Results for crystals of space group R3m that contain tellurium: lattice parameters a

We calculated lattice parameters a for 11 crystals of space group R3m that contain tellurium. The runs used r2SCAN+D4 in the unnamed code. Results are in the table. Mean atomic mass is included for reference. It is derived from the formula alone.

| crystal | mean atomic mass (u) | a (Å) |
|---|---|---|
| Sb2TeSeS | 96.4 | 4.07 |
| In2TeSe | 109.1 | 4.18 |
| Bi2TeSeS | 131.3 | 4.20 |
| Bi3SbTe3Se3 | 136.8 | 4.25 |
| ZnTe | 96.5 | 4.30 |
| InTe | 121.2 | 4.33 |
| BiSbTe3 | 142.7 | 4.34 |
| Bi2Te3 | 160.2 | 4.38 |
| Mg2Zn3Te5 | 88.3 | 4.39 |
| MgTe | 76.0 | 4.56 |
| CdTe | 120.0 | 4.61 |

CdTe has the largest lattice parameter a in the table, at 4.61 Å. Sb2TeSeS has the smallest, at 4.07 Å. In this table the lattice parameter a and the mean atomic mass show no clear relation. For crystals that contain selenium (4 of them), the average lattice parameter a is 4.17 Å. For the others it is 4.42 Å.